# Calculated density and band gap of crystals that contain zinc

This table collects calculated density and band gap for 8 crystals that contain zinc, obtained with PBEsol as implemented in the unnamed code.

```json
[
  {"crystal": "TiZnAu6", "structure": "P4/mmm", "density (g/cm³)": 16.2, "band gap (eV)": 0.0},
  {"crystal": "ZnHg2SeS2", "structure": "P1", "density (g/cm³)": 7.0, "band gap (eV)": 0.0},
  {"crystal": "ZnNi3Ru2", "structure": "P4/mmm", "density (g/cm³)": 10.4, "band gap (eV)": 0.0},
  {"crystal": "Mg5Zn3Se8", "structure": "R3m", "density (g/cm³)": 5.0, "band gap (eV)": 0.2},
  {"crystal": "Sr2Zn3As2O2", "structure": "I4/mmm", "density (g/cm³)": 6.0, "band gap (eV)": 0.6},
  {"crystal": "Zn2SO", "structure": "Pmc2_1", "density (g/cm³)": 4.9, "band gap (eV)": 1.0},
  {"crystal": "ScZnCuSe3", "structure": "Cm", "density (g/cm³)": 4.9, "band gap (eV)": 1.1},
  {"crystal": "Zn6Se5S", "structure": "P3m1", "density (g/cm³)": 5.2, "band gap (eV)": 1.3}
]
```

There is a tendency for the density to be lower where the band gap is larger. For Zn6Se5S and Zn2SO, the tendency is reversed. Although Zn6Se5S has the larger band gap (1.3 eV against 1.0 eV), its density of 5.2 g/cm³ is higher than that of Zn2SO, 4.9 g/cm³. Averaged over the 4 crystals that contain selenium, the density is 5.5 g/cm³, compared with 9.4 g/cm³ for the rest.

The PBEsol results for band gaps usually underestimate the measured values.